### Computed surface energy and mean nearest-neighbour distance across films that contain magnesium

Collected here are the surface energy and mean nearest-neighbour distance of 13 films that contain magnesium, as obtained from PET-OMat-S calculations in UPET.

| crystal | crystal structure | film | surface energy (J/m²) | mean nearest-neighbour distance (Å) |
|---|---|---|---|---|
| MgTiIn2N4(11-20) | P-6m2 | 8.8 Å | 1.2 | 2.031 |
| MgV2O6(110) | C2/m | 9.8 Å | 0.5 | 1.753 |
| MgSn2Pb2Se5(010) | Imm2 | 12.0 Å | 0.1 | 2.789 |
| MgHg2(110) | I4/mmm | 13.8 Å | 0.2 | 2.963 |
| MgTe2(110) | Pa-3 | 9.9 Å | 0.4 | 2.829 |
| MgCdS2(11-20) | P3m1 | 4.1 Å | 0.4 | 2.412 |
| MgZnSe2(11-20) | P3m1 | 8.3 Å | 0.3 | 2.466 |
| MgZnCuO3(11-20) | P3m1 | 9.6 Å | 0.9 | 1.922 |
| Li3Mg2(110) | C2/m | 9.1 Å | 0.6 | 2.909 |
| MgZr(11-20) | R-3m | 7.6 Å | 1.2 | 2.987 |
| MgPb(001) | C2/m | 16.1 Å | 0.3 | 3.186 |
| MgCdTe2(11-20) | P3m1 | 6.9 Å | 0.2 | 2.783 |
| MgTe(001) | rock salt | 17.9 Å | 0.2 | 2.907 |

MgHg2(110) and MgZr(11-20) have nearly the same mean nearest-neighbour distance, 2.963 Å and 2.987 Å, but clearly different surface energy, 0.2 J/m² and 1.2 J/m². Judging from these values, mean nearest-neighbour distance and surface energy are not related in any evident manner.